Crystals with the cubic perovskite structure: lattice parameter a, elastic constant C11 and minimum direct gap

The table below lists lattice parameter a, elastic constant C11 and minimum direct gap for 6 crystals with the cubic perovskite structure, all calculated with AM05 in VASP.

```
crystal  a (Å)  C11 (GPa)  minimum direct gap (eV)
CsPbI3    6.33         38                    1.353
BaSnO3    4.14        282                    1.213
CsGeI3    5.94         43                    0.470
BaTiO3    3.99        307                    1.815
CsSnI3    6.23         39                    0.323
BaZrO3    4.20        314                    3.341
```

In this set the elastic constant C11 is highest for BaZrO3 (314 GPa) and lowest for CsPbI3 (38 GPa). The elastic constant C11 and the lattice parameter a mostly move in opposite directions in this table. Against the trend, BaZrO3 combines a higher elastic constant C11 than BaSnO3 (314 GPa versus 282 GPa) with a larger lattice parameter a (4.20 Å versus 4.14 Å). Replacing one element by the next in its group lowers the elastic constant C11 at each step: CsGeI3 43 GPa, CsSnI3 39 GPa, CsPbI3 38 GPa.